The density and mean nearest-neighbour distance in the following table were computed in MACE 0.3.16 with MACE-MPA-0, for 10 crystals of space group Fm-3m.

```
crystal,density (g/cm³),mean nearest-neighbour distance (Å)
TaRuSn2O6,7.77,2.1798
BaTi2PbO6,6.93,2.1682
Sr2TaInO6,6.67,2.1921
Cs2NaAlF6,4.28,2.1740
Na2NbVO6,4.01,2.0760
K2TeBr6,3.41,2.9866
Rb2HfCl6,3.26,2.7347
Cs3BiCl6,3.18,3.0787
Rb2ZrCl6,2.71,2.7629
Ca3Ga,2.60,3.4015
```

Of all the crystals here, Ca3Ga has the largest mean nearest-neighbour distance (3.4015 Å), while Na2NbVO6 has the smallest (2.0760 Å). There is a general tendency for the density to fall as the mean nearest-neighbour distance rises, though not in every case. This does not hold for TaRuSn2O6 and Na2NbVO6. Although TaRuSn2O6 has a larger mean nearest-neighbour distance, 2.1798 Å against 2.0760 Å, its density of 7.77 g/cm³ is higher than the 4.01 g/cm³ of Na2NbVO6. BaTi2PbO6 and Cs2NaAlF6 are a useful pair here: almost the same mean nearest-neighbour distance (2.1682 Å versus 2.1740 Å), but a clearly different density (6.93 g/cm³ versus 4.28 g/cm³).

Calculations of this kind don't show whether all of these crystals can be made, and some of them exist only on paper.